We calculated the formation energy, bulk modulus and shear modulus of 10 crystals that contain cobalt with PET-OMat-S, using UPET 0.3.1. The results are collected in the table.

```
crystal           formation energy (eV/atom)  bulk modulus (GPa)  shear modulus (GPa)
CoIrW5Mo (Pmm2)                         0.06               276.2                110.1
Fe5CoB6 (Amm2)                         -0.37               256.0                146.8
TiCo4Ir2W (Amm2)                       -0.32               247.4                132.8
TaCo3Ni3Mo (Pm)                        -0.18               229.3                107.8
Co2Ni4Pt3 (C2/m)                       -0.08               193.1                 88.8
Co2NiPd (P2_1/m)                        0.03               183.3                 83.2
Mn2FeCo (F-43m)                         0.04               172.8                 61.0
CoCu3 (Cmmm)                            0.12               153.7                 59.5
CoPdSiGe (P2_1)                        -0.30               127.7                 45.3
CoNiRuGe6 (Imm2)                       -0.13               116.6                 30.6
```

Crystals with a higher bulk modulus mostly had a higher shear modulus as well, though not in every case. Comparing CoIrW5Mo with Fe5CoB6 gave an exception. CoIrW5Mo had a higher bulk modulus, 276.2 GPa against 256.0 GPa, and still a shear modulus that was lower, 110.1 GPa against 146.8 GPa. At the top of the range for shear modulus was Fe5CoB6 with 146.8 GPa. At the bottom was CoNiRuGe6 with 30.6 GPa.